# The band gap and surface energy of films that contain arsenic from calculation

The following table reports calculated values of the band gap and surface energy for 17 films that contain arsenic, obtained at the PBEsol level in the unnamed plane-wave code.

```
crystal            crystal structure    film  band gap (eV)  surface energy (J/m²)
CuPbAsO4(010)                    P-1  11.4 Å            2.0                  0.271
SrNiAgAs2(100)                 I-4m2   4.3 Å            0.0                  0.742
ZrNi4As2(001)               P4_2/mnm   9.3 Å            0.0                  1.903
GaInAsP(010)                      Cm   8.1 Å            1.1                  0.641
Ga4SbAsP2(11-20)                 R3m   8.0 Å            0.9                  0.612
CuGe2As3(010)                     Cc   5.9 Å            0.0                  0.738
In5Sb2AsP2(11-20)                R3m   8.7 Å            0.9                  0.451
Ga5SbAs4(010)                     Cm   4.1 Å            1.4                  0.523
In4AsP3(11-20)                  P3m1   4.2 Å            1.9                  0.505
Ga3As2P(100)                    Imm2   5.9 Å            0.2                  0.797
Sr2As(100)                    I4/mmm   9.5 Å            0.0                  0.422
Ta2As3P(010)                      Cm  10.0 Å            0.0                  1.936
BaHfAs2(11-20)                  R-3m   8.0 Å            0.2                  0.824
In2AsP(11-20)                    R3m   6.3 Å            0.5                  0.644
Ga5As3P2(11-20)                  R3m   7.9 Å            1.0                  0.733
Y4ScAs5(100)                    I4/m   9.0 Å            0.0                  1.070
AlB2AsP2(11-20)                 P3m1   6.7 Å            0.3                  0.836
```

The data suggest that the band gap is generally smaller in crystals whose surface energy is higher. A counterexample is provided by Ga5As3P2(11-20), whose surface energy is higher than that of Sr2As(100) (0.733 J/m² against 0.422 J/m²) while its band gap is larger (1.0 eV against 0.0 eV). A further exception is found in AlB2AsP2(11-20) and CuGe2As3(010): AlB2AsP2(11-20) has the higher surface energy (0.836 J/m² against 0.738 J/m²), yet its band gap of 0.3 eV is larger than the 0.0 eV of CuGe2As3(010). Of the crystals in the table, Ta2As3P(010) has the highest surface energy, at 1.936 J/m², while CuPbAsO4(010) has the lowest, at 0.271 J/m².